Films that contain carbon and their surface energy, electron affinity and minimum direct gap

This table covers 9 films that contain carbon. It gives their surface energy, electron affinity and minimum direct gap, calculated with PBE. The program was VASP.

\begin{tabular}{lrrrrr}
\hline
crystal & crystal structure & film & surface energy (J/m²) & electron affinity (eV) & minimum direct gap (eV) \\
\hline
NaC(110) & I4\_1/acd & 4.8 Å & 0.379 & 0.95 & 3.7 \\
Na4ZrCO6(100) & C2 & 14.0 Å & 0.458 & 1.54 & 3.1 \\
Cs2PdC2(11-20) & P-3m1 & 8.6 Å & 0.267 & 1.61 & 1.3 \\
In2TeC(11-20) & R3m & 4.0 Å & 0.366 & 3.96 & 1.2 \\
Cs2PtC2(11-20) & P-3m1 & 5.8 Å & 0.147 & 0.68 & 1.1 \\
GeSn3C2(11-20) & P3m1 & 3.8 Å & 0.583 & 4.14 & 0.7 \\
TiSiC2(10-10) & P6\_3mc & 8.3 Å & 1.749 & 2.88 & 0.6 \\
SnC(11-20) & P3m1 & 3.6 Å & 0.603 & 3.73 & 0.3 \\
Ge4SnC(11-20) & P3m1 & 7.8 Å & 0.311 & 4.22 & 0.2 \\
\hline
\end{tabular}

The minimum direct gap ranges from 0.2 eV for Ge4SnC(11-20) to 3.7 eV for NaC(110). There is a negative tendency. Where the electron affinity is larger, the minimum direct gap is mostly smaller. Not every pair fits. For Na4ZrCO6(100) the electron affinity is 1.54 eV and the minimum direct gap is 3.1 eV. For Cs2PtC2(11-20) they are 0.68 eV and 1.1 eV. The minimum direct gap of Na4ZrCO6(100) is larger, although its electron affinity is larger. Crystals that contain tin: 3 entries, mean minimum direct gap 0.4 eV. All others: mean minimum direct gap 1.8 eV.